## Formation energy and minimum direct gap for a set of crystals of space group Amm2

The table covers 15 crystals of space group Amm2. Each row gives formation energy and minimum direct gap as calculated with PBE, using GPAW.

```
crystal      formation energy (eV/atom)  minimum direct gap (eV)
Sr2ZrHfO6                       −3.2766                    3.873
BaHf2SnO6                       −2.8735                    3.498
KHf2BiO6                        −2.6312                    3.835
Ta3VO10                         −2.5861                    1.929
Ta2NbVO10                       −2.5681                    1.914
MgV2SiO8                        −2.2042                    0.832
MgV2GeO8                        −1.9650                    0.796
MgV2SnO8                        −1.9192                    0.853
Zr3TiSe8                        −1.1799                    0.713
Zn2CdSnO4                       −1.1248                    1.142
KNa2Se3                         −0.8445                    0.931
Na2LiS3                         −0.8328                    1.585
Mg2Cd2Te3Se                     −0.7218                    1.159
Na4Au2SbAs                      −0.4794                    0.355
Na4Ag2SbAs                      −0.3773                    0.646
```

The formation energy and the minimum direct gap mostly run against each other. A higher formation energy usually comes with a smaller minimum direct gap. Compare Na2LiS3 with MgV2SiO8. The formation energy is −0.8328 eV/atom for Na2LiS3 and −2.2042 eV/atom for MgV2SiO8. The minimum direct gap is 1.585 eV and 0.832 eV. So Na2LiS3 has the higher formation energy and yet the larger minimum direct gap. KHf2BiO6 has a minimum direct gap of 3.835 eV and Ta3VO10 one of 1.929 eV, although their formation energy is almost the same (−2.6312 eV/atom and −2.5861 eV/atom). Of the crystals in the table, 3 contain hafnium. Their mean minimum direct gap is 3.735 eV, against 1.071 eV for the others.

The calculations do not tell us whether every one of these crystals can be made, and some are known only on paper.